For 13 point defects in crystals that contain lithium, I calculated the change in volume per atom and maximum atomic spin moment with PBEsol, using the unnamed plane-wave code. The values are collected below.

<table>
<tr><th>crystal</th><th>crystal structure</th><th>defect</th><th>change in volume (%)</th><th>max. spin moment of an atom (μB)</th></tr>
<tr><td>LiVMnO4</td><td>Cmcm</td><td>6.25% N</td><td>-1.43</td><td>3.735</td></tr>
<tr><td>LiNbO3</td><td>R-3</td><td>Ru-doped, cell of 40 atoms</td><td>-0.89</td><td>1.541</td></tr>
<tr><td>LiMnAs</td><td>P4/nmm</td><td>Zn-doped, cell of 24 atoms</td><td>-0.56</td><td>3.305</td></tr>
<tr><td>Li2MnN2</td><td>P-3m1</td><td>4.17% C</td><td>0.32</td><td>2.473</td></tr>
<tr><td>Li2CrO4</td><td>Cmcm</td><td>25% V</td><td>0.70</td><td>0.201</td></tr>
<tr><td>Li2O</td><td>Pnma</td><td>Ni-doped, cell of 48 atoms</td><td>0.86</td><td>0.866</td></tr>
<tr><td>LiCo2</td><td>P6_3/mmc</td><td>Pd-doped, cell of 36 atoms</td><td>1.45</td><td>1.642</td></tr>
<tr><td>LiCl</td><td>rock salt</td><td>Zn-doped, cell of 54 atoms</td><td>1.66</td><td>0.371</td></tr>
<tr><td>LiCo2O4</td><td>Imma</td><td>Na-doped, cell of 28 atoms</td><td>2.44</td><td>2.324</td></tr>
<tr><td>LiTaO3</td><td>R3c</td><td>Se-doped, cell of 40 atoms</td><td>2.85</td><td>0.336</td></tr>
<tr><td>LiC2O2</td><td>C2/m</td><td>P-doped, cell of 50 atoms</td><td>3.42</td><td>0.127</td></tr>
<tr><td>LiO</td><td>P6_3/mmc</td><td>2.78% As</td><td>4.18</td><td>0.160</td></tr>
<tr><td>Li3AsO4</td><td>Pmn2_1</td><td>Cl-doped, cell of 32 atoms</td><td>5.50</td><td>0.142</td></tr>
</table>

Crystals with a larger change in volume per atom tend to have a smaller maximum atomic spin moment, although the trend is not strict. An exception is Na-doped LiCo2O4: its change in volume per atom (2.44 %) is larger than that of Li2CrO4 with 25% V (0.70 %), yet its maximum atomic spin moment (2.324 μB) is larger than that of Li2CrO4 with 25% V (0.201 μB).

Li2MnN2 with 4.17% C and Ru-doped LiNbO3 do not follow the tendency either. For Li2MnN2 with 4.17% C the change in volume per atom is larger (0.32 %, as opposed to -0.89 % for Ru-doped LiNbO3), whereas its maximum atomic spin moment is larger, 2.473 μB compared with 1.541 μB. Averaged over the 3 crystals that contain manganese, the change in volume per atom is -0.56 %. For the rest of the table the mean is 2.22 %.